Minimum direct gap and electron affinity of films that contain sulfur

This table collects minimum direct gap and electron affinity for 6 films that contain sulfur, each calculated with PBEsol in Quantum ESPRESSO.

| crystal | crystal structure | film | minimum direct gap (eV) | electron affinity (eV) |
|---|---|---|---|---|
| ZnCd3Se2S2(11-20) | R3m | 6.2 Å | 1.7 | 4.09 |
| Zn2HgSeS2(100) | Imm2 | 7.9 Å | 1.5 | 4.24 |
| Ge3S2O4(101) | – | 7 Å, S at the surface | 1.1 | 5.20 |
| Hg5SeS4(100) | I-4m2 | 6.3 Å | 0.7 | 4.70 |
| Pb6Te3Se2S(010) | C2/m | 19.9 Å | 0.4 | 4.28 |
| PdPtS2(110) | Pmm2 | 12.1 Å | 0.3 | 5.20 |

As a rule, the entries with a larger electron affinity are those with a smaller minimum direct gap. The trend does not hold for Ge3S2O4(101) and Pb6Te3Se2S(010). Although the electron affinity of Ge3S2O4(101) is larger (5.20 eV versus 4.28 eV), its minimum direct gap is larger (1.1 eV versus 0.4 eV). Zn2HgSeS2(100) and Pb6Te3Se2S(010) have nearly the same electron affinity, 4.24 eV and 4.28 eV, but clearly different minimum direct gaps, 1.5 eV and 0.4 eV. The largest minimum direct gap in the table belongs to ZnCd3Se2S2(11-20), at 1.7 eV, and the smallest to PdPtS2(110), at 0.3 eV.